For 8 films that contain oxygen we computed the electron affinity, ionisation energy and band gap with PBE+U in SIESTA, and the results are collected in the table. The crystal structures were relaxed beforehand with PBE, a different method from the one used for these values.

| crystal | crystal structure | film | electron affinity (eV) | ionisation energy (eV) | band gap (eV) |
|---|---|---|---|---|---|
| Sr2HfTiO6(100) | I4/m | 11.3 Å | 2.6 | 5.816 | 3.2 |
| MgCoO2(100) | Pmn2_1 | 4.9 Å | 3.2 | 3.986 | 0.8 |
| TiZnO3(010) | Pna2_1 | 10.2 Å | 3.7 | 6.584 | 2.9 |
| MgTiO3(100) | C2/m | 19.0 Å | 3.7 | 7.316 | 3.6 |
| Li2VO3(010) | Cc | 8.5 Å | 3.9 | 5.051 | 1.2 |
| V2Mn2O7(110) | C2/m | 5.1 Å | 4.3 | 6.502 | 2.2 |
| HfTiO4(100) | P2_1 | 9.9 Å | 4.5 | 7.168 | 2.6 |
| NaCuO2(100) | C2/m | 11.5 Å | 5.1 | 5.787 | 0.7 |

The largest band gap belongs to MgTiO3(100) (3.6 eV), the smallest band gap to NaCuO2(100) (0.7 eV). There is a tendency in the table: a larger band gap mostly comes with a higher ionisation energy. Compare Sr2HfTiO6(100) with HfTiO4(100). Although Sr2HfTiO6(100) has a larger band gap (3.2 eV versus 2.6 eV), its ionisation energy is lower (5.816 eV versus 7.168 eV). Of the crystals in the table, 4 contain titanium. Their mean band gap is 3.1 eV, while the others have a mean of 1.2 eV.